## A table of transverse speed of sound, elastic constant C33 and elastic constant C11 for crystals of four elements

This table gives calculated transverse speed of sound, elastic constant C33 and elastic constant C11 for 13 crystals of four elements. The calculations used MACE-MPA-0+D3(BJ) and were run in MACE.

```
crystal     structure  transverse speed of sound (km/s)  C33 (GPa)  C11 (GPa)
NaLiIn2Se4        I-4                               1.5         42         44
Mg2ZnTe2S        P3m1                               1.7         84         57
ScBiTeO2         I4mm                               2.2        136        155
Al4InSb4P         I-4                               2.4         78         88
LaLuAl2O6       P-3m1                               3.2        268        193
ScGaIn2O6          R3                               3.4        231        285
Sr3HfSnO7        I4mm                               3.5        264        273
HfAl2PbO6      P4/mmm                               3.6        291        299
LaMg2TaO6         R-3                               3.6        251        272
MgScGaO4          R3m                               3.9        238        254
Sr2HfTiO6      P4/mmm                               4.1        343        313
Y2Sc4InN7        I4mm                               5.0        344        380
ScAl2GaN4        P4mm                               5.3        336        447
```

- Crystals with a higher elastic constant C11 tend to have a higher elastic constant C33 as well.
- Compare ScGaIn2O6 and LaLuAl2O6. The elastic constant C11 is 285 GPa for ScGaIn2O6 and 193 GPa for LaLuAl2O6, so ScGaIn2O6 has the higher elastic constant C11. Still, its elastic constant C33 of 231 GPa is lower than the 268 GPa of LaLuAl2O6.
- The range of elastic constant C33 runs from 42 GPa for NaLiIn2Se4 up to 344 GPa for Y2Sc4InN7.

A calculation like this says nothing about whether each crystal can be made. A few of them are known only on paper.